# Results of a calculation of net spin moment per atom and work function for films that contain nickel

We calculated the net spin moment per atom and work function of 9 films that contain nickel with WC as implemented in SIESTA 5.4.2, and the table that follows reports the values obtained. All calculations start from crystal structures that had been relaxed beforehand with PBEsol.

```
crystal       crystal structure    film  net moment per atom (μB)  work function (eV)
NiPt(110)                P4/mmm   5.7 Å                      0.56               5.302
Fe3NiP2(100)             Pmn2_1   7.0 Å                      0.88               4.564
CoNi(110)                P4/mmm   6.9 Å                      1.22               4.570
MnGaNi2(100)             I4/mmm   3.7 Å                      1.13               4.195
CoNi4(001)                 C2/m  15.7 Å                      0.87               4.428
MnNi(110)             CsCl type  16.3 Å                      2.18               4.492
NiCu(110)                  C2/m   7.1 Å                      0.22               4.306
FeNi2(110)               I4/mmm   7.0 Å                      1.36               4.503
NiPt2(0001)           CdI2 type  12.9 Å                      0.50               5.474
```

The net spin moment per atom of MnNi(110), 2.18 μB, is the largest in the set, whereas that of NiCu(110), 0.22 μB, is the smallest. Across this table, the net spin moment per atom and the work function show no clear relation to each other.